### Volume per atom and density for a set of crystals that contain tin

For 10 crystals that contain tin, the table shows the volume per atom and density. These were obtained from LAK calculations in VASP 6.6.1.

```
crystal	structure	volume per atom (Å³)	density (g/cm³)
Si3Ge3Sn2	P3m1	25.61	4.37
SiSn	R3m	28.36	4.30
CsSnBr3	cubic perovskite	40.63	4.02
SiGe2Sn	P-4m2	26.05	4.65
ZrPdSn	half-Heusler	22.47	7.79
Si3Ge4Sn2C	R3m	22.59	4.59
SiGeSn2O8	Imm2	10.50	6.14
Sn2O3	P2_1/c	14.41	6.58
HfSiSn2O8	Immm	11.27	7.02
Si2Sn	Imm2	25.38	3.81
```

Most crystals with a larger volume per atom have a lower density. The rule is not strict. The tendency fails for ZrPdSn and SiGeSn2O8. Of the two, ZrPdSn has the larger volume per atom, with 22.47 Å³ against 10.50 Å³. But the density of ZrPdSn is higher: 7.79 g/cm³ against 6.14 g/cm³. The atoms of ZrPdSn are heavier on average than those of SiGeSn2O8, at 105.45 u against 38.84 u. This outweighs the larger volume per atom of ZrPdSn. So ZrPdSn is the denser crystal. The density averages 6.58 g/cm³ over the 3 crystals that contain oxygen. Over the rest it averages 4.79 g/cm³.